### Defect formation energy, maximum shift of a host atom and density of states near the Fermi level of point defects in crystals that contain nickel

The unnamed code was used to calculate the defect formation energy, maximum shift of a host atom and density of states near the Fermi level of 9 point defects in crystals that contain nickel with r2SCAN, and the results were entered in the table.

| crystal | crystal structure | defect | defect formation energy (eV) | max. shift of a host atom (Å) | DOS within 0.4 eV of the Fermi level (states/eV per atom) |
|---|---|---|---|---|---|
| Ni2Pd2Si3Ge | Pm | Ge interstitial, cell of 33 atoms | 3.0 | 2.193 | 0.31 |
| Ni3S4 | Fd-3m | Ni vacancy (4-fold site), cell of 27 atoms | 1.5 | 0.062 | 0.53 |
| Ti4Ni3PtSi4 | Pm | Ni vacancy (site 1 of 3), cell of 23 atoms | 2.5 | 0.149 | 0.54 |
| MnZnNi6 | P4/mmm | Ni vacancy (site 2 of 2), cell of 31 atoms | 1.7 | 0.078 | 0.75 |
| Al6CoNiCu2 | P3m1 | Al vacancy (next to 6 Al, 4 Cu and 1 Ni), cell of 29 atoms | 2.5 | 0.102 | 0.31 |
| CaAl2Ni3 | P6/mmm | Al-on-Ni antisite, cell of 36 atoms | 0.6 | 0.136 | 0.45 |
| Co3NiSi8 | Cmmm | Co vacancy (site 1 of 2), cell of 23 atoms | 2.7 | 0.041 | 0.24 |
| La2Ni2Sn | P4/mbm | La vacancy, cell of 29 atoms | 3.4 | 0.297 | 0.69 |
| Hf2Ni2Si3 | Cmcm | Ni interstitial, cell of 29 atoms | 1.7 | 0.355 | 0.37 |

The highest density of states near the Fermi level was calculated for the Ni vacancy in MnZnNi6, at 0.75 states/eV per atom, and the lowest density of states near the Fermi level for the Co vacancy in Co3NiSi8, at 0.24 states/eV per atom. Between the defect formation energy and the density of states near the Fermi level, the table revealed no consistent tendency. The energies listed were for neutral defects, where atoms were exchanged with the pure elements.